The table below lists the Poisson's ratio, effective electron mass and bulk modulus of 8 crystals that contain silicon, all calculated with PBEsol in the unnamed plane-wave code.

| crystal | structure | Poisson's ratio | electron mass (mₑ) | bulk modulus (GPa) |
|---|---|---|---|---|
| CrSi2 | P6_422 | 0.1864 | 0.8 | 211.16 |
| Si3CN4 | Pm | 0.2227 | 0.5 | 145.37 |
| Mg2SiSnO6 | R3 | 0.2583 | 0.4 | 165.71 |
| Si3SnO8 | P2 | 0.2655 | 0.4 | 271.97 |
| ZnAl2SiAs4 | I-42m | 0.2626 | 0.4 | 73.56 |
| SiGeSnN4 | Pm | 0.3066 | 0.3 | 142.02 |
| Cd2SiGeP4 | I-4 | 0.2875 | 0.2 | 77.94 |
| GaAgSiSe4 | I-4 | 0.2897 | 0.2 | 36.20 |

On the whole, the effective electron mass goes down as the Poisson's ratio goes up. Expect some exceptions. Take SiGeSnN4 (Poisson's ratio 0.3066, effective electron mass 0.3 mₑ) and Cd2SiGeP4 (Poisson's ratio 0.2875, effective electron mass 0.2 mₑ). The first has the higher Poisson's ratio, but its effective electron mass is larger, which goes against the trend.